Each of the 13 crystals of three elements below was calculated with PBEsol in the unnamed code, and the table gives the resulting elastic constant C33 and volume per atom.

\begin{tabular}{lrrr}
\hline
crystal & structure & C33 (GPa) & volume per atom (Å³) \\
\hline
K5Ba2Sb3 & I4/mmm & 22.89 & 42.9 \\
RbTlTe2 & P6\_3/mmc & 44.94 & 36.3 \\
CaWS4 & I4\_1/a & 48.78 & 23.3 \\
MgCdTe2 & I-42d & 49.25 & 33.7 \\
ScAgSe2 & I-42d & 66.48 & 26.6 \\
ThRb2F6 & P-62m & 122.03 & 17.1 \\
AlAgTe2 & P3m1 & 124.99 & 26.1 \\
Al5FeCu4 & P4/mmm & 170.94 & 12.5 \\
InNiAu2 & P4/mmm & 185.02 & 16.1 \\
Co2AuSn & P4/mmm & 224.17 & 14.0 \\
Al5CoRu4 & P4/mmm & 336.04 & 12.8 \\
MgZrN2 & P3m1 & 342.71 & 12.6 \\
VSiO4 & I4\_1md & 525.44 & 8.7 \\
\hline
\end{tabular}

The largest volume per atom in the set belongs to K5Ba2Sb3 at 42.9 Å³, the smallest to VSiO4 at 8.7 Å³. On the whole, the elastic constant C33 falls as the volume per atom rises: where the volume per atom is larger, the elastic constant C33 tends to be lower. This does not hold for ScAgSe2 against CaWS4. With 26.6 Å³ its volume per atom is larger than the 23.3 Å³ of CaWS4, but its elastic constant C33 is higher: 66.48 GPa compared with 48.78 GPa.